# Calculated density of states near the Fermi level and Fermi velocity of crystals that contain calcium

Using PBE in VASP, we obtain the density of states near the Fermi level and Fermi velocity of 6 crystals that contain calcium. The table below lists the results. Before these calculations, the crystal structures are relaxed with PBEsol. The mean atomic mass in the table is not a result of the calculations but follows from the formula.

```
crystal	DOS within 0.2 eV of the Fermi level (states/eV per atom)	mean atomic mass (u)	mean Fermi velocity (×10⁵ m/s)
Ca2GaSn (Amm2)	0.323	67.1	4.380
CaTiAsI (Pmm2)	0.460	72.4	1.621
CaGa (Cmcm)	0.464	54.9	5.305
CaHfAsBr (Pmm2)	0.635	93.3	5.544
CaLaCd2 (Heusler)	0.714	101.0	4.543
CaMnAsBr (Pmm2)	0.231	62.5	2.858
```

The density of states near the Fermi level is highest for CaLaCd2, at 0.714 states/eV per atom, and lowest for CaMnAsBr, at 0.231 states/eV per atom. In most cases, a crystal with a higher density of states near the Fermi level also has a higher Fermi velocity.

CaTiAsI and Ca2GaSn go against this tendency: CaTiAsI has the higher density of states near the Fermi level (0.460 states/eV per atom against 0.323 states/eV per atom), yet its Fermi velocity is lower (1.621 ×10⁵ m/s against 4.380 ×10⁵ m/s). The density of states near the Fermi level hardly separates CaTiAsI (0.460 states/eV per atom) from CaGa (0.464 states/eV per atom), yet their Fermi velocity does: 1.621 ×10⁵ m/s against 5.305 ×10⁵ m/s.